Films that contain germanium with their calculated electron affinity, surface energy relative to the bulk and H2 and minimum direct gap

This table gives calculated electron affinity, surface energy relative to the bulk and H2 and minimum direct gap for 14 films that contain germanium. The method is PBEsol, and the calculations were done in VASP.

| crystal | crystal structure | film | electron affinity (eV) | surface energy against bulk and H2 (J/m²) | minimum direct gap (eV) |
|---|---|---|---|---|---|
| SiGeSn(001) | C2/m | 16.0 Å, H-capped | 3.996 | 0.563 | 0.618 |
| SiGe3(100) | P-4m2 | 13.9 Å, H-capped | 3.570 | 0.292 | 0.763 |
| GeSn(10-10) | wurtzite | 7.5 Å, H-capped | 3.724 | 0.361 | 0.799 |
| Ge3Sn(11-20) | R3m | 8.3 Å, H-capped | 3.737 | 0.329 | 0.911 |
| Si3GeSn2(100) | I-4m2 | 6.2 Å, H-capped | 3.630 | 0.265 | 0.958 |
| Ge5Sn(010) | Imm2 | 6.2 Å, H-capped | 3.779 | 0.335 | 0.964 |
| Si3Ge(010) | Pmc2_1 | 6.7 Å, H-capped | 3.592 | 0.227 | 0.980 |
| SiGe(100) | I-4m2 | 7.9 Å, H-capped | 3.496 | 0.249 | 1.038 |
| SiGe3Sn2(100) | Imm2 | 4.2 Å, H-capped | 3.695 | 0.321 | 1.085 |
| SiGe4Sn(100) | Imm2 | 6.1 Å, H-capped | 3.563 | 0.305 | 1.106 |
| SiGe5(100) | Imm2 | 6.0 Å, H-capped | 3.298 | 0.303 | 1.413 |
| Si4GeSn(010) | Imm2 | 4.0 Å, H-capped | 3.279 | 0.216 | 1.481 |
| Si2Ge3Sn(010) | Cm | 4.0 Å, H-capped | 3.041 | 0.268 | 1.912 |
| Si5Ge(100) | Imm2 | 3.9 Å, H-capped | 3.062 | 0.192 | 1.987 |

As a rule here, the electron affinity is smaller in crystals whose minimum direct gap is larger. Ge5Sn(010) and SiGe3(100) go against this. Although Ge5Sn(010) has the larger minimum direct gap of the two (0.964 eV and 0.763 eV), its electron affinity of 3.779 eV is larger than the 3.570 eV of SiGe3(100). SiGe3Sn2(100) and Si3Ge(010) form a further exception. For SiGe3Sn2(100) the minimum direct gap is 1.085 eV and for Si3Ge(010) it is 0.980 eV, so SiGe3Sn2(100) has the larger minimum direct gap. Even so, the electron affinity of SiGe3Sn2(100), 3.695 eV, is larger than that of Si3Ge(010), 3.592 eV. Si5Ge(100) has the largest minimum direct gap in the table, 1.987 eV. The smallest minimum direct gap belongs to SiGeSn(001), at 0.618 eV.